# Table of band gap and electron affinity for films with (010) faces

For 9 films with (010) faces, we calculated the band gap and electron affinity with PBE, using Quantum ESPRESSO, and gathered the results in the table.

| crystal | crystal structure | film | band gap (eV) | electron affinity (eV) |
|---|---|---|---|---|
| SiO2(010) | Pna2_1 | 10.7 Å | 3.7 | 4.33 |
| MgZnO2(010) | Cm | 8.3 Å | 2.1 | 3.65 |
| Na2MnCl4(010) | Pbam | 6.0 Å | 2.1 | 3.32 |
| GaAlP2(010) | Pmc2_1 | 13.4 Å | 1.4 | 4.08 |
| AlGa2N3(010) | Imm2 | 4.8 Å | 1.3 | 4.08 |
| Mg2ZnO3(010) | C2/m | 4.5 Å | 0.9 | 4.00 |
| Al5GaAs4P2(010) | Cm | 6.0 Å | 0.4 | 4.96 |
| AlIn2Cu3O6(010) | C2/m | 14.4 Å | 0.3 | 3.88 |
| YSc2N3(010) | Immm | 7.0 Å | 0.2 | 3.13 |

SiO2(010) has the largest band gap in the table, at 3.7 eV, and YSc2N3(010) the smallest, at 0.2 eV. There is no clear trend linking electron affinity and band gap among these crystals.